## Results for crystals of space group P4mm: volume per atom and elastic constant C12

Below are the volume per atom and elastic constant C12 of 9 crystals of space group P4mm, all calculated with MACE-MPA-0 in MACE 0.3.16.

\begin{tabular}{lrr}
\hline
crystal & volume per atom (Å³) & C12 (GPa) \\
\hline
Mn5Co3NiPt & 12.72 & 132.36 \\
AlCoRuSn & 14.34 & 123.66 \\
Al3Ni2Au3 & 15.02 & 122.59 \\
Mn2Ni3Pd3N2 & 12.38 & 107.74 \\
Cu4AsP & 13.83 & 87.29 \\
Mn3Al5CdCu3 & 13.62 & 78.40 \\
Ti7Al4Ag3 & 16.60 & 73.13 \\
CoNiCu2 & 11.46 & 69.82 \\
Li4Fe4BiAs3 & 15.52 & 22.11 \\
\hline
\end{tabular}

Mn5Co3NiPt has the highest elastic constant C12 in the table, at 132.36 GPa, and Li4Fe4BiAs3 the lowest, at 22.11 GPa. As far as this table goes, knowing the volume per atom tells you little about the elastic constant C12. On average, the elastic constant C12 is 108.13 GPa for the 4 crystals that contain nickel and 76.92 GPa for the others.